# Log entry: shear modulus, minimum direct gap, density and elastic constant C11 of crystals that contain tin

This entry collects 13 crystals that contain tin. For each one I list the shear modulus, minimum direct gap, density and elastic constant C11, calculated in the unnamed plane-wave code at the PBE level.

| crystal | shear modulus (GPa) | minimum direct gap (eV) | density (g/cm³) | C11 (GPa) |
|---|---|---|---|---|
| GeSnC14 (P-42m) | 249 | 1.84 | 4.87 | 586.6 |
| SiSnC2 (P6_3mc) | 114 | 2.08 | 5.31 | 320.3 |
| CaSn2PbO6 (P4/mmm) | 80 | 2.15 | 7.03 | 275.6 |
| LiSn2BiO6 (P4/mmm) | 67 | 2.59 | 6.78 | 266.1 |
| BaSnO3 (cubic perovskite) | 88 | 0.97 | 6.93 | 249.9 |
| Zn2SnO4 (spinel) | 47 | 0.43 | 6.20 | 182.1 |
| Ti3Sn3N8 (P-6) | 31 | 1.48 | 4.66 | 147.6 |
| ZrSn3S8 (R-3m) | 23 | 0.74 | 3.98 | 71.4 |
| Sn2PbTe2Se (P3m1) | 11 | 0.22 | 6.72 | 66.2 |
| SnS2 (Fd-3m) | 25 | 1.26 | 4.14 | 60.2 |
| SnO2 (P3_121) | 7 | 1.93 | 4.52 | 20.1 |
| SnSe2 (I-42d) | 6 | 1.31 | 4.43 | 18.0 |
| Cs2SnCl6 (Fm-3m) | 4 | 2.65 | 3.18 | 12.8 |

As a rough rule, a higher shear modulus comes with a higher elastic constant C11 in these crystals. BaSnO3 and CaSn2PbO6 do not fit the trend: shear modulus 88 GPa against 80 GPa, yet elastic constant C11 249.9 GPa against 275.6 GPa, so the elastic constant C11 of BaSnO3 is lower. The elastic constant C11 runs from 12.8 GPa for Cs2SnCl6 up to 586.6 GPa for GeSnC14.